Crystals of space group I-4m2 that contain selenium and their elastic constant C13, elastic constant C33 and lattice parameter a

The table below gives the elastic constant C13, elastic constant C33 and lattice parameter a of 6 crystals of space group I-4m2 that contain selenium. All values come from PBE calculations carried out in the unnamed code.

| crystal | C13 (GPa) | C33 (GPa) | a (Å) |
|---|---|---|---|
| BeCd2Se2S | 47 | 86 | 4.01 |
| ZnCd2Se2S | 44 | 68 | 4.19 |
| RbMg2AsSe | 13 | 62 | 4.73 |
| MgCd2Se2S | 41 | 59 | 4.28 |
| Cd2HgSe2S | 41 | 57 | 4.34 |
| RbCa2AsSe | 17 | 50 | 5.00 |

The lattice parameter a and the elastic constant C13 largely run against each other: where the lattice parameter a is larger, the elastic constant C13 is usually lower. RbCa2AsSe and RbMg2AsSe depart from the trend. With a lattice parameter a of 5.00 Å, RbCa2AsSe exceeds RbMg2AsSe (4.73 Å), yet the elastic constant C13 of RbCa2AsSe, 17 GPa, is higher than that of RbMg2AsSe, 13 GPa. For the lattice parameter a, RbCa2AsSe marks the upper end of the table at 5.00 Å, and BeCd2Se2S marks the lower end at 4.01 Å.